The table below lists the density and lattice parameter a of 12 crystals with the bcc structure, calculated with PBEsol+D3 in GPAW.

\begin{tabular}{lrr}
\hline
crystal & density (g/cm³) & a (Å) \\
\hline
Ti & 5.0 & 3.158 \\
Sn & 7.8 & 3.697 \\
Sb & 7.9 & 3.709 \\
Zn & 7.9 & 3.013 \\
Fe & 8.7 & 2.778 \\
Ni & 9.4 & 2.743 \\
Ag & 11.0 & 3.196 \\
Bi & 11.9 & 3.883 \\
Pb & 12.0 & 3.857 \\
Pd & 12.4 & 3.056 \\
Au & 19.2 & 3.243 \\
W & 19.9 & 3.132 \\
\hline
\end{tabular}

The lattice parameter a ranges from 2.743 Å for Ni up to 3.883 Å for Bi. No clear link between the lattice parameter a and the density shows up in these results. With a lattice parameter a of 3.158 Å, Ti is very close to Ag at 3.196 Å. In density, however, the two are well apart, at 5.0 g/cm³ and 11.0 g/cm³.